The following table gives longitudinal speed of sound, Young's modulus and volume per atom for 14 crystals of space group Pnma. Each value is a calculated one. The method is r2SCAN, and the program is VASP.

```
crystal  longitudinal speed of sound (km/s)  Young's modulus (GPa)  volume per atom (Å³)
TlAgSe                                2.683                  36.04                  24.8
TiSi                                  8.341                 260.43                  14.8
ZrSi                                  7.082                 243.49                  17.7
Mg2Ge                                 5.362                  75.42                  19.8
CoAs                                  5.862                 231.51                  13.1
PdGe                                  4.783                 141.73                  16.1
SrZrO3                                7.196                 226.86                  13.9
IrGe                                  4.481                 188.01                  15.7
TlAgS                                 2.482                  29.24                  24.3
MoP                                   7.069                 300.58                  14.5
ZrMoSi                                6.843                 270.35                  16.9
PtSi                                  4.872                 201.08                  15.1
CsPbI3                                2.023                  16.15                  46.6
TlAgTe                                2.531                  31.98                  28.5
```

Crystals with a higher Young's modulus mostly have a higher longitudinal speed of sound as well. ZrMoSi and SrZrO3 go against this trend. ZrMoSi has the higher Young's modulus of the two, 270.35 GPa against 226.86 GPa. Yet its longitudinal speed of sound is lower: 6.843 km/s against 7.196 km/s.

Along TlAgS 29.24 GPa, TlAgSe 36.04 GPa, TlAgTe 31.98 GPa, only one element is replaced, each time by the next one down its group. The Young's modulus changes direction along the way. The Young's modulus is highest for MoP, at 300.58 GPa. It is lowest for CsPbI3, at 16.15 GPa. The mean Young's modulus is 32.42 GPa for the 3 crystals that contain silver. It is 195.96 GPa for the remaining ones.